# Crystals of space group P4/mmm: Poisson's ratio and Young's modulus

Below are 10 crystals of space group P4/mmm with their Poisson's ratio and Young's modulus, all computed with PET-OMAD-S using UPET.

```
crystal	Poisson's ratio	Young's modulus (GPa)
TaNbP2	0.3647	153.0
ScHfRu2	0.3047	192.1
WSO2	0.2718	242.0
WMoS6	0.3423	90.1
Al5GaN6	0.1873	478.0
ZrTiN2	0.2617	366.7
Cs2AgSbI6	0.3005	23.3
ZrHfC2	0.2308	362.6
Nb2SiN	0.3178	217.2
TiTa4Ru5	0.3622	204.5
```

In this table, a higher Young's modulus usually comes with a lower Poisson's ratio. The tendency fails for TiTa4Ru5 compared with Cs2AgSbI6. Its Young's modulus is higher (204.5 GPa against 23.3 GPa), but its Poisson's ratio is higher (0.3622 against 0.3005). The 3 crystals that contain nitrogen have a mean Poisson's ratio of 0.2556, the others one of 0.3110. The highest Poisson's ratio belongs to TaNbP2, at 0.3647, and the lowest Poisson's ratio to Al5GaN6, at 0.1873.